### Calculated Young's modulus, longitudinal speed of sound and elastic constant C11 of crystals that contain molybdenum

The table lists the Young's modulus, longitudinal speed of sound and elastic constant C11 of 12 crystals that contain molybdenum, calculated with PBE in the unnamed plane-wave code.

```json
[
  {"crystal": "CsScMo2O8 (P-3m1)", "Young's modulus (GPa)": 37.21, "longitudinal speed of sound (km/s)": 3.629, "C11 (GPa)": 75.37},
  {"crystal": "Hf2TiMo (Heusler)", "Young's modulus (GPa)": 100.63, "longitudinal speed of sound (km/s)": 4.070, "C11 (GPa)": 171.85},
  {"crystal": "MoTe2 (Pa-3)", "Young's modulus (GPa)": 103.66, "longitudinal speed of sound (km/s)": 4.243, "C11 (GPa)": 156.71},
  {"crystal": "TiAu2MoO6 (P4/mmm)", "Young's modulus (GPa)": 131.96, "longitudinal speed of sound (km/s)": 5.298, "C11 (GPa)": 310.00},
  {"crystal": "Zn3Mo (Cu3Au type)", "Young's modulus (GPa)": 192.35, "longitudinal speed of sound (km/s)": 5.330, "C11 (GPa)": 210.89},
  {"crystal": "TiCo2Mo (Heusler)", "Young's modulus (GPa)": 185.82, "longitudinal speed of sound (km/s)": 5.996, "C11 (GPa)": 258.23},
  {"crystal": "HfMoN2 (P-6m2)", "Young's modulus (GPa)": 318.51, "longitudinal speed of sound (km/s)": 6.233, "C11 (GPa)": 464.28},
  {"crystal": "WMoC (I-4m2)", "Young's modulus (GPa)": 446.23, "longitudinal speed of sound (km/s)": 6.415, "C11 (GPa)": 657.50},
  {"crystal": "ReMoO6 (P4mm)", "Young's modulus (GPa)": 235.98, "longitudinal speed of sound (km/s)": 7.262, "C11 (GPa)": 343.98},
  {"crystal": "MoN (NiAs type)", "Young's modulus (GPa)": 318.81, "longitudinal speed of sound (km/s)": 7.426, "C11 (GPa)": 545.51},
  {"crystal": "MoSiC2 (P3m1)", "Young's modulus (GPa)": 262.70, "longitudinal speed of sound (km/s)": 8.143, "C11 (GPa)": 359.63},
  {"crystal": "NbMo3C2N2 (P3m1)", "Young's modulus (GPa)": 539.23, "longitudinal speed of sound (km/s)": 8.534, "C11 (GPa)": 576.08}
]
```

On the whole, the elastic constant C11 rose with the Young's modulus, though not in every case. Zn3Mo and TiAu2MoO6 went against this. Zn3Mo had the higher Young's modulus, 192.35 GPa against 131.96 GPa, but its elastic constant C11, 210.89 GPa, was lower than the 310.00 GPa of TiAu2MoO6.

Averaged over the 3 crystals that contain carbon, the Young's modulus was 416.05 GPa, compared with 180.55 GPa for the others. The lowest Young's modulus in the table belonged to CsScMo2O8 (37.21 GPa), the highest to NbMo3C2N2 (539.23 GPa).